## Elastic constant C13 and Young's modulus in crystals that contain hafnium, calculated values

This table covers 9 crystals that contain hafnium. It shows the elastic constant C13 and Young's modulus of each. The values were computed with PET-OMAD-S, using UPET.

```json
[
  {"crystal": "Zr3HfWC5 (R3m)", "C13 (GPa)": 151, "Young's modulus (GPa)": 407.7},
  {"crystal": "HfTi3CN3 (R3m)", "C13 (GPa)": 166, "Young's modulus (GPa)": 406.9},
  {"crystal": "Zr2Hf5C7 (I4/mmm)", "C13 (GPa)": 83, "Young's modulus (GPa)": 371.4},
  {"crystal": "ZrHfTiN3 (P3m1)", "C13 (GPa)": 185, "Young's modulus (GPa)": 357.9},
  {"crystal": "HfN (WC type)", "C13 (GPa)": 113, "Young's modulus (GPa)": 343.8},
  {"crystal": "HfNiRuSi2 (I-4m2)", "C13 (GPa)": 133, "Young's modulus (GPa)": 223.6},
  {"crystal": "Hf2Ge2SeS (P4mm)", "C13 (GPa)": 74, "Young's modulus (GPa)": 178.5},
  {"crystal": "Na2HfMoO6 (R3)", "C13 (GPa)": 79, "Young's modulus (GPa)": 160.0},
  {"crystal": "HfSnSe (P4/nmm)", "C13 (GPa)": 54, "Young's modulus (GPa)": 131.0}
]
```

Of all crystals here, Zr3HfWC5 has the highest Young's modulus. Its value is 407.7 GPa. The lowest Young's modulus is that of HfSnSe, at 131.0 GPa. Crystals with a higher Young's modulus mostly have a higher elastic constant C13 as well. This is a tendency, not a strict rule. Zr3HfWC5 and ZrHfTiN3 go against this tendency. Zr3HfWC5 has the higher Young's modulus, 407.7 GPa against 357.9 GPa. Yet its elastic constant C13 is lower, 151 GPa against 185 GPa. Compare also Zr2Hf5C7 with HfNiRuSi2. The Young's modulus is higher for Zr2Hf5C7, at 371.4 GPa against 223.6 GPa. The elastic constant C13 does not follow. For Zr2Hf5C7 it is 83 GPa, and for HfNiRuSi2 it is 133 GPa, so it is lower for Zr2Hf5C7.